Listed below are 9 crystals that contain carbon together with their band gaps. These values were obtained from calculations with HSE06@PBE performed in GPAW. Structural relaxation had been carried out separately, with LDA, prior to these calculations. The mean atomic mass given in the table was not a result of the calculations but followed directly from the chemical formula.

| crystal | structure | band gap (eV) | mean atomic mass (u) |
|---|---|---|---|
| Si3SnC4 | P-43m | 2.477 | 31 |
| Si2CO6 | C2 | 8.449 | 18 |
| SiC | R-3m | 1.153 | 20 |
| SiSnC2 | P-4m2 | 1.905 | 43 |
| SiC | wurtzite | 3.173 | 20 |
| SiCO4 | Cmmm | 4.327 | 17 |
| Y3C2Br | P-3m1 | 0.853 | 62 |
| Si7SnC8 | P3m1 | 1.451 | 26 |
| HfSiC2 | P3m1 | 1.930 | 58 |

Crystals with a larger band gap generally had a lower mean atomic mass. This did not hold for HfSiC2 and SiC (R-3m). The band gap of HfSiC2, 1.930 eV, exceeded that of SiC (R-3m), 1.153 eV, but the mean atomic mass of HfSiC2 was higher, at 58 u against 20 u.